Outward shift of the neighbours, defect formation energy and maximum shift of a host atom across point defects in crystals that contain zirconium

Table entries give the outward shift of the neighbours, defect formation energy and maximum shift of a host atom for 10 point defects in crystals that contain zirconium. These values come from PET-OMat-S+D3(BJ) calculations carried out in UPET 0.3.1.

| crystal | crystal structure | defect | mean outward shift of neighbours (Å) | defect formation energy (eV) | max. shift of a host atom (Å) |
|---|---|---|---|---|---|
| ZrO2 | P4_2/nmc | Zr vacancy, cell of 23 atoms | 0.084 | 16.65 | 0.274 |
| ZrZnO3 | R3c | Zr vacancy, cell of 39 atoms | 0.188 | 15.75 | 0.505 |
| ZrHf3Se8 | P-3m1 | Hf vacancy (site 2 of 2), cell of 35 atoms | -0.114 | 7.14 | 0.121 |
| ZrHfS4 | P-3m1 | S vacancy (site 4 of 4), cell of 35 atoms | 0.237 | 3.73 | 0.255 |
| Zr2Hf3SeS9 | Cm | S vacancy (site 7 of 9), cell of 29 atoms | 0.229 | 3.56 | 0.254 |
| ZrHfSnSe6 | P3m1 | Se vacancy (site 5 of 6), cell of 35 atoms | 0.077 | 3.45 | 0.078 |
| ZrPtSi | Pnma | Pt-on-Zr antisite, cell of 24 atoms | -0.018 | 2.53 | 0.072 |
| ZrCdSb2 | P3m1 | Zr vacancy, cell of 35 atoms | -0.088 | 1.70 | 0.223 |
| Mg4ZrHfO8 | C2/m | Hf-on-Mg antisite (6-fold site), cell of 28 atoms | 0.007 | 1.27 | 0.117 |
| Zr2Hf2SnS10 | P-3m1 | Zr-on-Hf antisite, cell of 45 atoms | 0.018 | 0.11 | 0.019 |

In general, the maximum shift of a host atom rises with the defect formation energy, though not in every case. The tendency does not hold for the Hf vacancy in ZrHf3Se8 and the S vacancy in Zr2Hf3SeS9: the Hf vacancy in ZrHf3Se8 has the higher defect formation energy, 7.14 eV against 3.56 eV, but a smaller maximum shift of a host atom, 0.121 Å against 0.254 Å. The defect formation energy ranges from 0.11 eV for the Zr-on-Hf antisite in Zr2Hf2SnS10 to 16.65 eV for the Zr vacancy in ZrO2. The defects are neutral. Their energies refer to atoms exchanged with the pure elements.